Numerical experiment: formation energy and band gap of crystals of space group I-42m

The following table gives the formation energy and band gap of 10 crystals of space group I-42m. The values are results of PBEsol calculations carried out in VASP. Unlike the other quantities, the mean atomic mass requires no calculation beyond the formula.

| crystal | formation energy (eV/atom) | band gap (eV) | mean atomic mass (u) |
|---|---|---|---|
| BeCo3O4 | -1.19 | 0.00 | 31.23 |
| Mn2GaAgSe4 | -0.32 | 0.00 | 75.42 |
| Al3Co4SiGe4 | -0.31 | 0.00 | 52.94 |
| KAg2AsO4 | -1.03 | 0.00 | 49.22 |
| NaLaPb2O6 | -1.64 | 0.15 | 67.23 |
| ZrPbBi2O6 | -1.49 | 0.15 | 81.24 |
| Zn4TeSeS2 | -0.64 | 1.24 | 66.53 |
| ScHf2AgO6 | -2.91 | 1.88 | 60.58 |
| Ta3NbGa4O16 | -2.45 | 2.09 | 48.78 |
| Rb2KNbO8 | -1.49 | 2.84 | 35.91 |

Sorting the table by formation energy shows the band gap decreasing for the most part. The tendency fails for Zn4TeSeS2 relative to BeCo3O4: the formation energy is higher for Zn4TeSeS2 (-0.64 eV/atom, as against -1.19 eV/atom), whereas the band gap is larger (1.24 eV, as against 0.00 eV).

Band gaps calculated with PBEsol are usually smaller than measured ones.